**Density of states near the Fermi level and Fermi velocity of crystals that contain carbon**

15 crystals that contain carbon with their density of states near the Fermi level and Fermi velocity, calculated with revTPSS in VASP 6.6.1. Prior structure relaxation: r2SCAN. The mean atomic mass is not calculated but taken from the formula.

| crystal | structure | mean atomic mass (u) | DOS within 0.2 eV of the Fermi level (states/eV per atom) | mean Fermi velocity (×10⁵ m/s) |
|---|---|---|---|---|
| HfWC2 | P-6m2 | 96.59 | 0.309 | 7.14 |
| ZrMoSiC | R3m | 56.82 | 0.351 | 3.03 |
| TaWSiC | Pmm2 | 101.22 | 0.406 | 4.02 |
| AlWC2 | P3m1 | 58.71 | 0.415 | 3.28 |
| NbWSiC | Pmm2 | 79.21 | 0.443 | 4.01 |
| WMoSiC | Pmm2 | 79.97 | 0.464 | 3.89 |
| Ta2CN | P3m1 | 96.98 | 0.593 | 3.62 |
| TaNbSiC | R3m | 78.49 | 0.654 | 5.02 |
| ZrTaSiC | R3m | 78.07 | 0.672 | 3.85 |
| TiWSiC | Pmm2 | 67.95 | 0.723 | 2.64 |
| ZrNbSiC | R3m | 56.06 | 0.729 | 3.17 |
| HfNbSiC | R3m | 77.87 | 0.732 | 3.30 |
| TiMoSiC | R3m | 45.98 | 0.762 | 3.44 |
| TaMoSiC | R3m | 79.25 | 0.786 | 3.78 |
| TaVSiC | R3m | 68.00 | 0.885 | 3.50 |

- HfWC2 tops the table in Fermi velocity with 7.14 ×10⁵ m/s, and TiWSiC comes last with 2.64 ×10⁵ m/s.
- Crystals with a higher Fermi velocity mostly have a higher mean atomic mass.
- Against the trend, TaNbSiC has a higher Fermi velocity than Ta2CN, 5.02 ×10⁵ m/s against 3.62 ×10⁵ m/s, while its mean atomic mass of 78.49 u is lower than the 96.98 u of Ta2CN.
- Averaged over the 12 crystals that contain silicon, Fermi velocity is 3.64 ×10⁵ m/s. The remaining crystals average 4.68 ×10⁵ m/s.